# Table of mean nearest-neighbour distance and density for crystals of space group Pm that contain phosphorus

For 7 crystals of space group Pm that contain phosphorus, the mean nearest-neighbour distance and density were calculated with PBE, using VASP 6.6.1, and are collected in the following table. The column with the mean atomic mass is given by the formula alone and is not a calculated result.

```
crystal,mean atomic mass (u),mean nearest-neighbour distance (Å),density (g/cm³)
Ta2WMoP4,96,2.476,10.278
Mn3Co4WP4,59,2.276,8.471
Cu6AsPS8,46,2.224,4.248
Al2GaInP2N2,41,2.104,4.109
Al5GaSb3As2P,63,2.526,3.959
Si5GeP2N6,26,1.824,3.143
NbPS5,41,2.139,2.338
```

Where the mean nearest-neighbour distance is larger, the mean atomic mass is mostly higher too. This does not hold for Al5GaSb3As2P and Ta2WMoP4. The mean nearest-neighbour distance of Al5GaSb3As2P is larger (2.526 Å against 2.476 Å), but its mean atomic mass is lower, at 63 u against 96 u. Some of the crystals here exist only on paper, and calculations of this kind cannot show whether all of them can be made.